# Crystals that contain aluminium: elastic constant C12 and Young's modulus

The table lists the elastic constant C12 and Young's modulus of 14 crystals that contain aluminium, all calculated with r2SCAN in the unnamed code.

```
crystal     structure  C12 (GPa)  Young's modulus (GPa)
Al4Ni3Rh       P4/mmm        167                  203.0
AlGaCo2       Heusler        156                  276.5
LaYAl2O6       P4/mmm        140                  358.3
AlW3            Pm-3n        131                  390.6
Al3CoNiRu        P4mm        131                  301.4
ScAl2In3N6       P31m        124                  181.8
AlCuAgIr         P3m1        118                  176.1
Ba2NbAlO6      P4/mmm        110                  277.0
AlCuC2O6          R-3         86                   78.5
Ti3Al2WC2        P3m1         78                  310.2
ThAl8Cu4       I4/mmm         68                  152.7
Al2InBiAs2       P3m1         37                   66.0
ZnAl2Te4        P-42m         33                   57.6
ZnAl2Se4          I-4         31                   68.4
```

Of the crystals in the table, Al4Ni3Rh has the highest elastic constant C12, at 167 GPa, and ZnAl2Se4 the lowest, at 31 GPa. On the whole, the elastic constant C12 is higher where the Young's modulus is higher. Ti3Al2WC2 and Al4Ni3Rh do not fit the pattern. With 310.2 GPa, Ti3Al2WC2 has a higher Young's modulus than Al4Ni3Rh with 203.0 GPa, yet the elastic constant C12 of Ti3Al2WC2 (78 GPa) is lower than that of Al4Ni3Rh (167 GPa). Another exception is found for AlW3 and AlGaCo2. The Young's modulus of AlW3 (390.6 GPa) is higher than that of AlGaCo2 (276.5 GPa), whereas the elastic constant C12 of AlW3, at 131 GPa, is lower than the 156 GPa obtained for AlGaCo2.